### Point defects in crystals that contain vanadium: distance to the site's neighbours, density of states near the Fermi level and change in volume per atom

For each of 9 point defects in crystals that contain vanadium, the table gives the distance to the site's neighbours, density of states near the Fermi level and change in volume per atom as calculated with PBEsol in VASP.

| crystal | crystal structure | defect | mean distance to neighbours (Å) | DOS within 0.4 eV of the Fermi level (states/eV per atom) | change in volume (%) |
|---|---|---|---|---|---|
| VZn3 | Cu3Au type | Ti-doped, cell of 32 atoms | 2.6971 | 0.53 | 0.917 |
| VAlC2 | P3m1 | Mo-doped, cell of 32 atoms | 2.0299 | 0.34 | 0.821 |
| TaVO4 | Cmmm | 25% Cl | 2.4741 | 0.44 | 18.938 |
| Hf2TiVN4 | Cmmm | 12.5% Zr | 2.2029 | 0.45 | 0.342 |
| V5SiB2 | I4/mcm | 10% Nb | 2.5638 | 0.50 | 3.351 |
| TaVC2 | R-3m | 14.3% W | 2.1453 | 0.41 | 1.148 |
| TiVSi2 | Cmmm | Y-doped, cell of 32 atoms | 3.0074 | 0.72 | 6.368 |
| Ti3VC2N2 | R3m | 12.5% S | 2.3124 | 0.36 | 3.080 |
| VSiC2 | P3m1 | 12.5% Bi | 2.3302 | 0.40 | 3.776 |

The values of density of states near the Fermi level span the interval between Mo-doped VAlC2, with 0.34 states/eV per atom, and Y-doped TiVSi2, with 0.72 states/eV per atom. The distances to the site's neighbours and densities of states near the Fermi level broadly rise together: crystals with a larger distance to the site's neighbours mostly show a higher density of states near the Fermi level. One departure from the tendency involves Ti3VC2N2 with 12.5% S and TaVC2 with 14.3% W. Although Ti3VC2N2 with 12.5% S has the larger distance to the site's neighbours of the two, at 2.3124 Å against 2.1453 Å, its density of states near the Fermi level of 0.36 states/eV per atom is lower than the 0.41 states/eV per atom of TaVC2 with 14.3% W. The 4 crystals that contain carbon have a mean density of states near the Fermi level of 0.38 states/eV per atom, against 0.53 states/eV per atom for the rest.